### Calculated maximum gap near the Fermi level, distance to the site's neighbours and change in volume per atom of point defects in crystals that contain titanium

This table gives 15 point defects in crystals that contain titanium and their maximum gap near the Fermi level, distance to the site's neighbours and change in volume per atom. All values come from PBEsol calculations run in VASP.

| crystal | crystal structure | defect | max. gap near the Fermi level (eV) | mean distance to neighbours (Å) | change in volume (%) |
|---|---|---|---|---|---|
| HfTi2SiO8 | Pm | 12.5% F | 2.73 | 2.4982 | 6.99 |
| TiO2 | I4_1/amd | 25% Sb | 2.38 | 2.0342 | 6.55 |
| ZrTiSi2O8 | Pm | 12.5% N | 2.47 | 1.7063 | 5.29 |
| TiSiC2 | P6_3mc | P-doped, cell of 32 atoms | 0.65 | 2.2561 | 3.37 |
| TiSnO4 | F-43m | Sb-doped, cell of 24 atoms | 2.03 | 1.9204 | 3.20 |
| ZrTiO4 | Pmma | 25% Nb | 2.31 | 1.9990 | 1.51 |
| Mg2TiSiO6 | R3 | Nb-doped, cell of 40 atoms | 3.44 | 2.0126 | 1.36 |
| KLaTi2O6 | Pmm2 | Ba-doped, cell of 40 atoms | 1.99 | 2.8177 | 1.09 |
| TiGeO4 | Cmmm | 6.25% N | 0.80 | 1.9643 | 1.05 |
| TiMnO3 | R-3 | In-doped, cell of 40 atoms | 0.79 | 2.1643 | 1.00 |
| HfTi3O8 | Cmmm | 6.25% N | 1.57 | 2.0209 | 0.92 |
| BaSrTi2O6 | I4mm | 8.33% N | 0.90 | 2.0076 | 0.67 |
| Ba2HfTiO6 | P4mm | F-doped, cell of 30 atoms | 2.57 | 2.1727 | 0.37 |
| SrTiO3 | cubic perovskite | 25% La | 2.18 | 2.7224 | 0.31 |
| Zr2HfTiO8 | P-42m | V-doped, cell of 24 atoms | 1.72 | 2.1600 | -1.97 |

Knowing the distance to the site's neighbours of a crystal in this table says little about its change in volume per atom. The distance to the site's neighbours ranges from 1.7063 Å for ZrTiSi2O8 with 12.5% N to 2.8177 Å for Ba-doped KLaTi2O6.